### Calculated distance to the site's neighbours and density of states near the Fermi level of point defects in crystals that contain titanium

Below are 14 point defects in crystals that contain titanium with their distance to the site's neighbours and density of states near the Fermi level, all computed with r2SCAN+D3(BJ)-ATM using the unnamed code.

| crystal | crystal structure | defect | mean distance to neighbours (Å) | DOS within 0.4 eV of the Fermi level (states/eV per atom) |
|---|---|---|---|---|
| ScTi3N4 | R-3m | 16.7% Nb | 2.20 | 0.347 |
| TiTaCN | R3m | Nb-doped, cell of 28 atoms | 2.22 | 0.314 |
| Ti2GaC | P6_3/mmc | N-doped, cell of 32 atoms | 2.09 | 0.347 |
| Ti5C2N3 | C2/m | O-doped, cell of 30 atoms | 2.20 | 0.334 |
| TiAl3 | Cu3Au type | Zr-doped, cell of 32 atoms | 2.84 | 0.496 |
| TiTe2 | CdI2 type | Sb-doped, cell of 27 atoms | 2.93 | 0.423 |
| Ti3Ta3Al2C4 | P3m1 | 8.33% Ag | 2.49 | 0.334 |
| TiSe2 | CdI2 type | Au-doped, cell of 27 atoms | 2.62 | 0.364 |
| Hf4Ti3N7 | R-3m | 14.3% O | 2.26 | 0.380 |
| HfTiSi2Ge2 | F222 | 25% Sc | 2.79 | 0.351 |
| TiNbW2Se4S4 | P-6m2 | 25% Sb | 2.89 | 0.538 |
| Ti2Pd | I4/mmm | 5.56% Pt | 2.72 | 0.680 |
| Ti2CN | C2/m | 25% O | 2.19 | 0.350 |
| TiAu2 | I4/mmm | Pt-doped, cell of 27 atoms | 2.79 | 0.539 |

The density of states near the Fermi level ranges from 0.314 states/eV per atom for Nb-doped TiTaCN to 0.680 states/eV per atom for Ti2Pd with 5.56% Pt. In this table, a larger distance to the site's neighbours usually comes with a higher density of states near the Fermi level. The tendency fails for Sb-doped TiTe2 compared with Ti2Pd with 5.56% Pt. Its distance to the site's neighbours is larger (2.93 Å against 2.72 Å), but its density of states near the Fermi level is lower (0.423 states/eV per atom against 0.680 states/eV per atom). Crystals that contain carbon (5 in the table) average 0.336 states/eV per atom in density of states near the Fermi level, while the others average 0.458 states/eV per atom.